# Crystals that contain selenium and their computed extinction coefficient at 193 nm and median optical transition energy

For 9 crystals that contain selenium, we calculated extinction coefficient at 193 nm and median optical transition energy with rev-vdW-DF2 as implemented in VASP 6.6.1, and the results are collected below.

| crystal | structure | extinction coefficient at 193 nm | median optical transition energy (eV) |
|---|---|---|---|
| WSe2 | P6_3/mmc | 2.379 | 4.003 |
| MoSe2 | P6_3/mmc | 2.044 | 3.512 |
| Hg4Se3S | Cm | 1.722 | 3.452 |
| Hg4Se3S | Pm | 1.719 | 3.456 |
| Hg4Se3S | P-1 | 1.717 | 3.457 |
| Sc3SbTe4Se2 | Pm | 1.661 | 2.673 |
| SbAs3Te4Se2 | Pm | 1.131 | 1.563 |
| Bi2TeSe2 | R-3m | 1.101 | 1.939 |
| Se2C | Cmce | 0.326 | 3.184 |

On the whole, the extinction coefficient at 193 nm follows the median optical transition energy: a crystal with a higher median optical transition energy usually has a higher extinction coefficient at 193 nm. Look at Hg4Se3S (P-1) and Hg4Se3S (Cm) to see that the rule is not strict: Hg4Se3S (P-1) has a higher median optical transition energy (3.457 eV against 3.452 eV), but a lower extinction coefficient at 193 nm (1.717 against 1.722).

Among the crystals that contain tellurium, 3 in number, the mean median optical transition energy is 2.058 eV. For the other crystals it is 3.511 eV. The highest median optical transition energy in the table belongs to WSe2 (4.003 eV), the lowest to SbAs3Te4Se2 (1.563 eV).